Lattice parameter b, lattice parameter c and formation energy of crystals of space group Pnma that contain sulfur

The table below lists the lattice parameter b, lattice parameter c and formation energy of 9 crystals of space group Pnma that contain sulfur, all calculated with PBE+D3(BJ) in VASP.

| crystal | b (Å) | c (Å) | formation energy (eV/atom) |
|---|---|---|---|
| P2S3 | 3.338 | 10.82 | -0.139 |
| As2S3 | 3.556 | 10.57 | -0.204 |
| Sb2Se2S | 3.944 | 11.21 | -0.299 |
| Sb2SeS2 | 3.887 | 10.98 | -0.344 |
| CuBiS2 | 3.892 | 14.23 | -0.362 |
| Sb2S3 | 3.841 | 10.91 | -0.384 |
| BiSbS3 | 3.916 | 11.01 | -0.439 |
| SbSBr | 3.930 | 9.72 | -0.623 |
| BiSCl | 3.987 | 9.78 | -0.786 |

The formation energy ranges from -0.786 eV/atom for BiSCl to -0.139 eV/atom for P2S3. On the whole, the lattice parameter b is smaller where the formation energy is higher. Sb2Se2S and Sb2S3 go against this trend. Sb2Se2S has the higher formation energy of the two (-0.299 eV/atom against -0.384 eV/atom), yet its lattice parameter b, 3.944 Å, is larger than that of Sb2S3, 3.841 Å. The series P2S3 -0.139 eV/atom, As2S3 -0.204 eV/atom, Sb2S3 -0.384 eV/atom replaces a single element by the next one down its group, and each step lowers the formation energy.